**Films with (001) faces: net spin moment per atom and density of states near the Fermi level**

Here are 10 films with (001) faces with their net spin moment per atom and density of states near the Fermi level. The values come from LDA calculations run in GPAW. The crystal structures were relaxed with PBE beforehand.

```
crystal        crystal structure                     film  net moment per atom (μB)  DOS within 0.2 eV of the Fermi level (states/eV per atom)
CrSi(001)                  P2_13                    9.2 Å                      0.15                                                      1.001
Ti2V3O10(001)                  –   7 Å, Ti at the surface                      0.16                                                      0.483
VO2(001)                       –    7 Å, V at the surface                      0.19                                                      0.544
Nb2V3O10(001)                  –   7 Å, Nb at the surface                      0.20                                                      0.498
Co2Ru3(001)                    –  10 Å, Co at the surface                      0.49                                                      1.752
V3Mn2O10(001)                  –   7 Å, Mn at the surface                      0.60                                                      0.305
Mn3CoB4(001)                   –   8 Å, Co at the surface                      0.63                                                      0.803
KFeSe2(001)                 C2/c                    5.2 Å                      0.70                                                      0.816
MnB(001)                       –   8 Å, Mn at the surface                      0.72                                                      0.748
MnTe2(001)                  Pa-3                   12.8 Å                      1.10                                                      0.602
```

MnTe2(001) has the largest net spin moment per atom in the table at 1.10 μB, and CrSi(001) the smallest at 0.15 μB. Sorting by density of states near the Fermi level tells little about net spin moment per atom. The two look unrelated in this set. Splitting the table: 4 crystals contain manganese, and their mean net spin moment per atom is 0.76 μB, against 0.32 μB for the remaining ones.